### Crystals of space group P6_3/mmc: band gap on the k-point mesh and maximum atomic spin moment

Using VASP with r2SCAN, we computed the band gap on the k-point mesh and maximum atomic spin moment of 9 crystals of space group P6_3/mmc. The results are listed in the table. The crystal structures used here had been relaxed beforehand with PBE+U. Zero stands for any gap under 0.1 eV. The column with the mean atomic mass was added from the formulas and was not an output of the calculations.

```
crystal     gap on the k-point mesh (eV)  max. spin moment of an atom (μB)  mean atomic mass (u)
Ba3VIr2O9                           0.00                              0.39                    66
Ba3Cr2IrO9                          0.56                              2.60                    57
Ba3CrRu2O9                          0.00                              2.64                    54
MnTlBO3                             2.60                              4.57                    53
Cs3MnNi2F9                          3.02                              4.59                    49
Ba3V2MnO9                           0.98                              4.41                    48
Sr3VRu2O9                           0.00                              0.00                    44
GaInCo2O5                           0.37                              2.65                    42
Rb3Mn2FeF9                          1.04                              4.59                    40
```

I found that a larger band gap on the k-point mesh usually went together with a larger maximum atomic spin moment. Ba3Cr2IrO9 and Ba3CrRu2O9 went against this. With 0.56 eV, Ba3Cr2IrO9 had a larger band gap on the k-point mesh than Ba3CrRu2O9, which had 0.00 eV. Even so, the maximum atomic spin moment of Ba3Cr2IrO9, 2.60 μB, was smaller than that of Ba3CrRu2O9, 2.64 μB. Splitting the table into the 4 crystals that contain manganese and the rest gave a mean band gap on the k-point mesh of 1.91 eV for the first group and 0.19 eV for the second.